Crystals that contain oxygen compared by band gaps

For 8 crystals that contain oxygen, the table gives band gaps. The values come from HSE03 calculations that I run in the unnamed code. I relaxed the crystal structures beforehand with PBEsol, a different method from the one behind these values. The column with the mean atomic mass needs no calculation beyond the formula.

```
crystal,structure,band gap (eV),mean atomic mass (u)
ScAlGa2O6,Cm,4.624,30.74
Ca2GeO4,P6_3mc,4.228,30.97
ScTaO4,Cmmm,3.904,48.32
HfTiPb2O6,Fm-3m,3.719,73.68
ZrTiO4,P-4m2,3.717,33.85
Ba2ZrTiO6,Fm-3m,3.671,50.97
Hf2TiO6,P-3m1,3.223,55.65
Tl2AgAuO4,P-6m2,0.000,97.20
```

ScAlGa2O6 has the largest band gap in the table, 4.624 eV, and Tl2AgAuO4 the smallest, 0.000 eV. I see a tendency for the mean atomic mass to be lower in crystals whose band gap is larger. Compare HfTiPb2O6 with Ba2ZrTiO6. The band gap is 3.719 eV for HfTiPb2O6 and 3.671 eV for Ba2ZrTiO6. The mean atomic mass is 73.68 u and 50.97 u. So HfTiPb2O6 has the larger band gap and yet the higher mean atomic mass. Nearly the same band gap, 3.719 eV for HfTiPb2O6 and 3.717 eV for ZrTiO4, comes here with clearly different values of mean atomic mass: 73.68 u and 33.85 u.